Table of change in volume per atom and distance to the site's neighbours for point defects in crystals that contain germanium

This table gives calculated change in volume per atom and distance to the site's neighbours for 9 point defects in crystals that contain germanium. The calculations used r2SCAN and were run in VASP.

```
crystal    crystal structure                                              defect  change in volume (%)  mean distance to neighbours (Å)
Si2GeSnO8                 Pm                                             6.25% N                   0.9                             1.86
RuGe               CsCl type                          Pt-doped, cell of 32 atoms                   0.9                             2.68
Si6GeC5                 Pmm2                                            16.7% Ga                   2.4                             1.99
Si3Ge3Sn2               P3m1  8.33% Al, −1.5% biaxial strain in the (0001) plane                   0.5                             2.49
Ge2TeSe                   Cm     11.1% Bi, −1% biaxial strain in the (010) plane                   0.2                             2.96
Si9Ge                     Cm                          Co-doped, cell of 30 atoms                  −1.4                             2.22
W3Si5Ge                 Fmm2                                              20% In                   7.6                             2.73
GeSn                    P3m1                          Ga-doped, cell of 32 atoms                  −1.8                             2.53
GeO2                    Pbcn                           H-doped, cell of 24 atoms                   2.4                             2.00
```

Of the crystals listed, Ge2TeSe with 11.1% Bi has the largest distance to the site's neighbours, at 2.96 Å, and Si2GeSnO8 with 6.25% N has the smallest, at 1.86 Å. No clear relation between the change in volume per atom and the distance to the site's neighbours is apparent in this table.